Crystals of three elements, calculated volume per atom and density

Calculated with PBEsol+D4 in GPAW: volume per atom and density for 14 crystals of three elements. Mean atomic mass is not a calculated result. It follows from the formula.

\begin{tabular}{lrrrr}
\hline
crystal & structure & mean atomic mass (u) & volume per atom (Å³) & density (g/cm³) \\
\hline
CsSnI3 & cubic perovskite & 126 & 44.6 & 4.71 \\
BiTeBr & P3m1 & 139 & 32.5 & 7.10 \\
Cd2SeS & P3m1 & 84 & 25.8 & 5.41 \\
GaInAs2 & P-4m2 & 84 & 25.0 & 5.56 \\
PtTeSe & P3m1 & 134 & 21.1 & 10.53 \\
ZrSiS & P4/nmm & 50 & 16.3 & 5.13 \\
BaPbO3 & cubic perovskite & 79 & 15.5 & 8.42 \\
PbZrO3 & Amm2 & 69 & 14.2 & 8.10 \\
PbZrO3 & cubic perovskite & 69 & 14.0 & 8.23 \\
BaTaO3 & cubic perovskite & 73 & 13.5 & 9.04 \\
SrNbO3 & cubic perovskite & 46 & 12.8 & 5.93 \\
MgAl2C2 & P-3m1 & 20 & 11.3 & 3.02 \\
KAlO3 & cubic perovskite & 23 & 11.0 & 3.45 \\
SrFeO3 & cubic perovskite & 38 & 10.8 & 5.88 \\
\hline
\end{tabular}

The largest volume per atom belongs to CsSnI3 (44.6 Å³), the smallest volume per atom to SrFeO3 (10.8 Å³). Crystals with a higher mean atomic mass mostly have a larger volume per atom, with some exceptions.

Compare BaTaO3 and ZrSiS. BaTaO3 has a higher mean atomic mass (73 u vs 50 u), but its volume per atom is smaller: 13.5 Å³ vs 16.3 Å³. PtTeSe is another exception: its mean atomic mass is higher than that of Cd2SeS (134 u against 84 u), yet its volume per atom is smaller (21.1 Å³ against 25.8 Å³). The 7 crystals that contain oxygen have a mean volume per atom of 13.1 Å³, the rest 25.2 Å³.